# Density and mean nearest-neighbour distance of crystals that contain indium

We calculated the density and mean nearest-neighbour distance of 10 crystals that contain indium with LDA. The calculations used VASP. The table gives the results. The mean atomic mass comes from the chemical formula, not from the calculations.

| crystal | structure | density (g/cm³) | mean nearest-neighbour distance (Å) | mean atomic mass (u) |
|---|---|---|---|---|
| In2Ni6C | Fm-3m | 9.7 | 2.05 | 66 |
| LuGaIn2O6 | R3 | 8.1 | 2.04 | 57 |
| GaIn3N4 | P-43m | 7.0 | 2.02 | 59 |
| AlIn6N7 | I-4m2 | 6.7 | 2.09 | 58 |
| YSc2In2N5 | I4mm | 6.5 | 2.24 | 48 |
| Sc3AlInN5 | R3m | 5.4 | 2.18 | 35 |
| MgIn | CsCl type | 5.3 | 3.05 | 70 |
| In4AsP3 | P-43m | 5.1 | 2.54 | 78 |
| Al2InBSb4 | R3m | 5.1 | 2.53 | 83 |
| Al3InSb2As2 | Fmm2 | 4.6 | 2.53 | 74 |

The density is highest for In2Ni6C, at 9.7 g/cm³, and lowest for Al3InSb2As2, at 4.6 g/cm³. A trend links the two properties. When the density is higher, the mean nearest-neighbour distance is usually smaller. MgIn and Al3InSb2As2 go against this trend. The density of MgIn is higher (5.3 g/cm³ against 4.6 g/cm³). Yet its mean nearest-neighbour distance is larger: 3.05 Å against 2.53 Å.